Calculated mean nearest-neighbour distance, minimum direct gap and effective electron mass for crystals that contain tantalum

Let's start with the table. It has 15 crystals that contain tantalum, and the mean nearest-neighbour distance, minimum direct gap and effective electron mass for each come from calculations with AM05 in SIESTA.

```
crystal             structure  mean nearest-neighbour distance (Å)  minimum direct gap (eV)  electron mass (mₑ)
Li2TaNbO6                  R3                                 1.94                    3.416               1.224
YTaO4                    C2/m                                 1.97                    4.363               1.054
LaTaO4                  P-4m2                                 2.16                    2.468               0.833
Ba2TaAlO6               Fm-3m                                 2.15                    3.563               0.804
Ca3LaTa3O12               R3m                                 2.03                    3.104               0.740
LaTa3Pb3O12               R3m                                 2.07                    2.988               0.636
Li2TaSbO6                 R-3                                 1.98                    3.084               0.635
TaPb2SbO6                Amm2                                 2.07                    0.870               0.519
TaAg2SbO6                 R-3                                 2.06                    1.402               0.507
ScTaO4                  I-4m2                                 1.99                    2.939               0.463
KCaZrTaO6               F-43m                                 2.16                    2.612               0.447
Ba2ScTaO6              P4/mmm                                 2.16                    1.139               0.431
RbLiTa2O6               Fm-3m                                 2.15                    2.057               0.385
K2TaSbO6                Fm-3m                                 2.15                    1.950               0.339
TaAgO3       cubic perovskite                                 2.14                    2.118               0.338
```

There's a tendency here. Where the minimum direct gap is larger, the effective electron mass is usually larger as well. If you compare TaAgO3 with TaPb2SbO6, it goes against the trend. TaAgO3 has the larger minimum direct gap (2.118 eV against 0.870 eV), and still its effective electron mass (0.338 mₑ) is smaller than that of TaPb2SbO6 (0.519 mₑ). For effective electron mass, the two ends are Li2TaNbO6 at 1.224 mₑ and TaAgO3 at 0.338 mₑ.